We calculated the band gaps of 17 crystals of three elements with HSE06 in VASP 6.6.1. The results are collected in the table. The crystal structures were relaxed beforehand with r2SCAN. The column with the mean atomic mass follows from the formula alone.

```
crystal	mean atomic mass (u)	band gap (eV)
ZrZnO3 (R-3)	41	5.7
BaSrO4 (Cmmm)	48	4.2
KIO3 (R3m)	43	3.6
NaBiO3 (R-3)	56	2.6
NaTaO2 (P6_3/mmc)	59	2.4
CdSiP2 (I-42d)	51	2.0
MgSb2O6 (P-42_1m)	40	1.8
Cu2PbO2 (C2/c)	73	1.6
Cd5HgTe6 (P31m)	127	1.3
ZnSnSb2 (I-42d)	107	0.5
In4Sb3P (P-43m)	107	0.3
MgSnS2 (P4/mmm)	52	0.0
BaIr2B2 (I4/mmm)	109	0.0
Ta3NbAl12 (Im-3m)	60	0.0
Sn4Te3S5 (R3m)	85	0.0
Ba2PtGe3 (P6/mmm)	115	0.0
In3SbAs2 (P3m1)	103	0.0
```

Crystals that contain oxygen, 7 in this table, reach a mean band gap of 3.1 eV. The remaining crystals have a mean of 0.4 eV. In general, the mean atomic mass is lower where the band gap is larger. Cd5HgTe6 and MgSnS2 run against this tendency. The band gap is 1.3 eV for Cd5HgTe6 and 0.0 eV for MgSnS2, but the mean atomic mass of Cd5HgTe6, 127 u, is higher than that of MgSnS2, 52 u.